# The longitudinal speed of sound and lattice parameter a of crystals of space group P-4m2 that contain nitrogen

Using VASP 6.6.1 at the r2SCAN level, we have calculated the longitudinal speed of sound and lattice parameter a of 12 crystals of space group P-4m2 that contain nitrogen, and the table below sets them side by side.

```
crystal    longitudinal speed of sound (km/s)   a (Å)
In2AsN                                   4.56  3.9280
In2PN                                    5.10  3.8640
Y2AlInN4                                 5.99  3.7278
ScInN2                                   6.32  3.5149
Ga2PN                                    6.72  3.5328
Sc2AlInN4                                7.23  3.4034
Al2GaInN4                                7.88  3.2162
GaAlN2                                   8.71  3.1414
Al2PN                                    9.04  3.4779
AlInB2N4                                 9.34  2.8676
B2AsN                                    9.69  2.9906
GaBN2                                    9.78  2.8238
```

The longitudinal speed of sound is highest for GaBN2, where it reaches 9.78 km/s, and lowest for In2AsN, where it comes to 4.56 km/s. The table suggests that the longitudinal speed of sound generally runs against the lattice parameter a: crystals whose lattice parameter a is larger mostly have a longitudinal speed of sound that is lower. Al2PN is one case that doesn't fit. Its lattice parameter a of 3.4779 Å is larger than the 3.2162 Å of Al2GaInN4. Its longitudinal speed of sound of 9.04 km/s is higher than the 7.88 km/s of Al2GaInN4.